Density, minimum optical phonon frequency and elastic constant C33 for a set of crystals that contain tantalum

Here we give the density, minimum optical phonon frequency and elastic constant C33 of 12 crystals that contain tantalum. The values come from r2SCAN calculations in the unnamed code. The mean atomic mass is not a calculated result. It follows from the formula.

```
crystal            mean atomic mass (u)  density (g/cm³)  min. optical phonon at Γ (cm⁻¹)  C33 (GPa)
Ta2MoN3 (P-6)                     83.31           12.338                           141.49        596
Ta2NbN3 (R32)                     82.80           12.733                           219.93        848
Ta4NbP5 (P-6m2)                   97.16           10.187                            83.40        439
TaAl2Ru3 (P4/mmm)                 89.69           10.510                            95.55        417
Ta2VN3 (P-6)                      75.81           11.804                           152.66        660
TaNbN (P4/nmm)                    95.95           12.168                            99.13        401
Ta3NbC4 (P4/mmm)                  85.47           12.740                           117.97        752
TaPbS2 (P6_3/mmc)                113.07            8.548                            15.14        180
TaW2Mo (P4/mmm)                  161.15           16.457                           150.04        484
TaAlNiRu (P4mm)                   91.92           10.952                           132.64        258
TaNbSi (P3m1)                    100.65            9.478                           137.20        280
HfTa3C4 (P4/mmm)                  96.17           14.007                           116.56        660
```

Of all crystals here, Ta2NbN3 has the highest elastic constant C33. Its value is 848 GPa. The lowest elastic constant C33 belongs to TaPbS2, with 180 GPa. Crystals with a higher elastic constant C33 mostly have a higher density as well. There are exceptions. Among the departures from this tendency is Ta2NbN3. Its elastic constant C33 of 848 GPa exceeds the 484 GPa of TaW2Mo, whereas its density (12.733 g/cm³) is lower than the 16.457 g/cm³ found for TaW2Mo. Split the table in two. The 4 crystals that contain nitrogen have a mean elastic constant C33 of 626 GPa. The remaining ones average 434 GPa.